Here are mean nearest-neighbour distance, electron affinity, surface energy and minimum direct gap for 11 films with (110) faces. Every value was calculated with PBEsol, using VASP 6.6.1.

```
crystal       crystal structure    film  mean nearest-neighbour distance (Å)  electron affinity (eV)  surface energy (J/m²)  minimum direct gap (eV)
LiCl(110)             rock salt  10.7 Å                                 2.41                   1.521                    0.4                     5.18
K2PtCl6(110)              Fm-3m   3.4 Å                                 2.50                   4.488                    0.1                     2.27
CdSe(110)           zinc blende   6.5 Å                                 2.59                   4.163                    0.4                     1.46
BN(110)             zinc blende   7.6 Å                                 1.51                   4.268                    3.2                     2.98
LaTaO4(110)                C2/m   7.7 Å                                 1.98                   1.964                    0.5                     4.28
RbBr(110)             CsCl type   8.6 Å                                 3.50                   1.583                    0.2                     3.63
AlN(110)            zinc blende   6.2 Å                                 1.82                   3.307                    2.4                     2.72
K3Sb(110)                 Fm-3m   8.9 Å                                 3.47                   2.675                    0.3                     0.27
In2Se3(110)                Imm2   7.7 Å                                 2.53                   4.474                    0.4                     1.48
TiSnSe4(110)               Imma  10.4 Å                                 2.51                   5.271                    0.3                     0.46
Sc4AlN5(110)               C2/m   8.8 Å                                 2.03                   2.606                    2.9                     0.82
```

Crystals with a higher surface energy mostly have a smaller mean nearest-neighbour distance, though not in every case. An exception shows up with CdSe(110), whose surface energy of 0.4 J/m² is higher than that of K2PtCl6(110) (0.1 J/m²). Its mean nearest-neighbour distance, 2.59 Å, is nonetheless larger than the 2.50 Å of K2PtCl6(110).